# Summary of ionisation energy, mean nearest-neighbour distance and surface energy in films that contain germanium

r2SCAN+D3(BJ) calculations in the unnamed plane-wave code give the ionisation energy, mean nearest-neighbour distance and surface energy shown below for 10 films that contain germanium.

```
crystal          crystal structure    film  ionisation energy (eV)  mean nearest-neighbour distance (Å)  surface energy (J/m²)
GeO2(10-11)                 P3_121  10.3 Å                    7.83                                1.707                  1.568
Ga2SiGeO7(010)                  Cm   4.1 Å                    6.36                                1.760                  2.078
SiGeO4(010)                   Cmmm   6.1 Å                    8.33                                1.766                  1.244
SiGeSnN4(100)               P2_1/m  14.2 Å                    5.11                                1.795                  2.255
ZnGeO3(10-11)                  R-3   8.2 Å                    7.42                                1.813                  1.776
MgGeN2(11-20)                 P3m1   6.5 Å                    5.21                                1.841                  1.481
ThGeO4(100)               I4_1/amd  10.9 Å                    7.29                                1.847                  1.005
Ag2GeTeS2(010)                Imm2   5.9 Å                    5.11                                2.350                  0.424
Zn2GeSnAs4(100)                I-4   8.6 Å                    5.10                                2.440                  1.052
Ag2HgGeSe4(100)              I-42m   8.8 Å                    5.81                                2.445                  0.593
```

The highest surface energy belongs to SiGeSnN4(100) (2.255 J/m²), the lowest to Ag2GeTeS2(010) (0.424 J/m²). Crystals whose surface energy is higher tend to have a smaller mean nearest-neighbour distance. Compared with GeO2(10-11), SiGeSnN4(100) has a higher surface energy (2.255 J/m², 1.568 J/m²) and still a larger mean nearest-neighbour distance (1.795 Å, 1.707 Å). Mean surface energy: 1.859 J/m² for the 3 crystals that contain silicon, 1.128 J/m² for the others.